Below, 6 films with (100) faces are listed together with their ionisation energy, electron affinity and band gap. All values were computed in CP2K 2026.2 with PBE. Prior to these calculations, all structures were relaxed with PBEsol.

| crystal | crystal structure | film | ionisation energy (eV) | electron affinity (eV) | band gap (eV) |
|---|---|---|---|---|---|
| Ga2InAs2P(100) | Imm2 | 6.1 Å | 4.91 | 4.60 | 0.30 |
| HfCdAs2O8(100) | I-4m2 | 3.4 Å | 6.90 | 4.90 | 2.00 |
| ZnSiN2(100) | Pna2_1 | 13.1 Å | 5.63 | 3.42 | 2.22 |
| TiO2(100) | rutile | 4.6 Å | 7.99 | 4.75 | 3.24 |
| HfTiO4(100) | Pmn2_1 | 7.8 Å | 7.44 | 3.57 | 3.87 |
| ZnCl2(100) | Pna2_1 | 6.4 Å | 7.40 | 2.97 | 4.43 |

Ionisation energy and band gap are positively correlated in this set: crystals whose ionisation energy is higher mostly have a larger band gap. TiO2(100) and ZnCl2(100) run counter to this tendency. With 7.99 eV, TiO2(100) has a higher ionisation energy than ZnCl2(100) with 7.40 eV, but a smaller band gap: 3.24 eV compared with 4.43 eV. The band gap ranges from 0.30 eV for Ga2InAs2P(100) to 4.43 eV for ZnCl2(100).